**Crystals of 5 elements and their Debye temperature, formation energy and volume per atom**

This table covers 12 crystals of 5 elements. It gives their Debye temperature, formation energy and volume per atom, calculated with r2SCAN. The program was the unnamed code.

```
crystal	structure	elastic Debye temperature (K)	formation energy (eV/atom)	volume per atom (Å³)
LuNbSiGeO8	I-4m2	592.65	-2.85	11.26
LaNbSiGeO8	I-4m2	541.44	-2.73	12.24
BaCaAlRuO6	F-43m	635.41	-2.52	11.63
Ba2Fe2Se2OF2	I4/mmm	309.52	-2.30	19.09
BaSrCa2Sb2O	Imm2	250.80	-1.83	29.96
CaMgGaAgSe4	I-4	177.00	-1.12	27.63
Sr2TiTaNi2As4	C222	253.02	-0.88	20.52
Ga4Cu2P2SeS3	C2	375.93	-0.62	19.67
ZnCu2PbSe2S2	Fmm2	235.05	-0.45	22.24
AlGa2In3As3P3	P31m	323.84	-0.40	24.24
AlB2SbAsP	Cm	528.12	-0.01	17.53
Al2GaInB2Sb6	C2	293.57	0.12	26.21
```

The Debye temperature ranges from 177.00 K for CaMgGaAgSe4 to 635.41 K for BaCaAlRuO6. The volume per atom and the Debye temperature tend to move in opposite directions. A larger volume per atom usually comes with a lower Debye temperature. Compare AlGa2In3As3P3 and Sr2TiTaNi2As4. The volume per atom of AlGa2In3As3P3 is larger: 24.24 Å³ against 20.52 Å³. But its Debye temperature is higher: 323.84 K against 253.02 K. For the 5 crystals that contain oxygen, the Debye temperature averages 465.96 K. The remaining crystals average 312.36 K.